# Calculated mean nearest-neighbour distance, minimum optical phonon frequency and transverse speed of sound for crystals that contain nickel

The table lists mean nearest-neighbour distance, minimum optical phonon frequency and transverse speed of sound for 8 crystals that contain nickel, calculated with SevenNet-0 in SevenNet.

```
crystal              mean nearest-neighbour distance (Å)  min. optical phonon at Γ (cm⁻¹)  transverse speed of sound (km/s)
MnFe2Ni (P3m1)                                      2.44                            116.5                               3.6
AlFeNi6 (P4/mmm)                                    2.49                            116.4                               2.7
Al4CoNi2Ru (R-3m)                                   2.49                            109.7                               2.7
Ni3Si2Ge (Pm)                                       2.35                             91.5                               2.2
MnCoNi5Ir (Pmmm)                                    2.48                             87.7                               2.4
Al4Ni2PtRu (R-3m)                                   2.53                             72.0                               2.0
NiPd2IrGe2 (P2_1/m)                                 2.41                             49.8                               1.4
Ni3PdSi8 (Cmmm)                                     2.35                            −29.4                               1.6
```

The transverse speed of sound is highest for MnFe2Ni at 3.6 km/s and lowest for NiPd2IrGe2 at 1.4 km/s. As a rule, the entries with higher transverse speeds of sound also show higher minimum optical phonon frequencies. The trend breaks for MnCoNi5Ir and Ni3Si2Ge. Although the transverse speed of sound of MnCoNi5Ir is higher, at 2.4 km/s against 2.2 km/s, its minimum optical phonon frequency of 87.7 cm⁻¹ is lower than the 91.5 cm⁻¹ of Ni3Si2Ge. Where the phonon table shows a negative frequency, read it as imaginary. The structure in that form is not stable.